Table of elastic constant C13, elastic constant C11 and volume per atom for crystals of space group P3m1

The table below lists the elastic constant C13, elastic constant C11 and volume per atom of 12 crystals of space group P3m1, all calculated with MACE-MPA-0 in MACE.

| crystal | C13 (GPa) | C11 (GPa) | volume per atom (Å³) |
|---|---|---|---|
| Zn3SiSe | 2.52 | 82.1 | 21.453 |
| Cu2Au4Pd3Sn3 | 69.22 | 76.0 | 20.384 |
| InCuAu | 61.32 | 131.4 | 18.076 |
| ZrHfTiS6 | 22.90 | 254.4 | 17.650 |
| Al7Co2Ni2Cu4 | 65.54 | 188.7 | 14.104 |
| CaZn5O6 | 82.05 | 158.4 | 13.292 |
| TiTa2Co8Mo | 140.91 | 313.4 | 12.529 |
| MgZn5O6 | 92.39 | 191.6 | 12.372 |
| MgZn4CoO6 | 93.52 | 189.5 | 12.337 |
| ScAl2GaN4 | 94.53 | 296.9 | 11.800 |
| ZrNbWC3 | 258.07 | 525.2 | 11.524 |
| Ta4NbVC2N4 | 182.78 | 552.1 | 10.744 |

The largest volume per atom belongs to Zn3SiSe (21.453 Å³), the smallest to Ta4NbVC2N4 (10.744 Å³). On the whole, elastic constant C13 goes down as volume per atom goes up: where the volume per atom is larger, the elastic constant C13 tends to be lower. This does not hold for Cu2Au4Pd3Sn3 and ZrHfTiS6, though: the volume per atom of Cu2Au4Pd3Sn3 is larger (20.384 Å³ compared with 17.650 Å³), yet its elastic constant C13 is higher than that of ZrHfTiS6 (69.22 GPa compared with 22.90 GPa). For the 3 crystals that contain copper, the volume per atom averages 17.521 Å³. The others average 13.745 Å³.